The table below lists the shear modulus, Debye temperature and Poisson's ratio of 6 crystals that contain phosphorus, all calculated with BLYP in SIESTA.

| crystal | shear modulus (GPa) | elastic Debye temperature (K) | Poisson's ratio |
|---|---|---|---|
| Sc2PI3 (P4/mmm) | 24.6 | 248 | 0.26 |
| Sc2PBr3 (P4/mmm) | 29.3 | 310 | 0.26 |
| Al4AsP3 (R3m) | 47.0 | 502 | 0.23 |
| CaZrP2 (R-3m) | 51.2 | 441 | 0.22 |
| AlB2PN2 (P3m1) | 102.3 | 902 | 0.26 |
| B3PN2 (Imm2) | 234.2 | 1407 | 0.13 |

There is a general tendency for the shear modulus to be higher where the Debye temperature is higher. One deviation concerns Al4AsP3 and CaZrP2, where the Debye temperature is higher for Al4AsP3 (502 K, compared with 441 K for CaZrP2) but the shear modulus of Al4AsP3 (47.0 GPa) is lower than that of CaZrP2 (51.2 GPa).